For 9 crystals that contain zinc, the band gaps were calculated with PBE using Quantum ESPRESSO, and the results are collected below. All calculations used structures relaxed beforehand with PBEsol. The mean atomic mass was obtained from the formula of each crystal, not calculated.

| crystal | structure | mean atomic mass (u) | band gap (eV) |
|---|---|---|---|
| ZnS | zinc blende | 48.72 | 2.224 |
| ZnCdSeS | P3m1 | 72.21 | 1.227 |
| ZnAl2O4 | spinel | 26.19 | 4.099 |
| ZnO | P4_2/mnm | 40.69 | 0.900 |
| K2ZnCdO3 | P2_1 | 43.43 | 1.065 |
| Zn3CdHgTe5 | Cc | 114.71 | 0.701 |
| ZnPtF6 | R-3m | 46.81 | 2.574 |
| ZnHgO2 | P3m1 | 74.49 | 0.000 |
| ZnTe | rock salt | 96.49 | 0.000 |

Crystals with a larger band gap tend to have a lower mean atomic mass. The trend does not hold for ZnS and ZnO, among others: ZnS has the larger band gap of the two (2.224 eV against 0.900 eV) but a higher mean atomic mass (48.72 u against 40.69 u).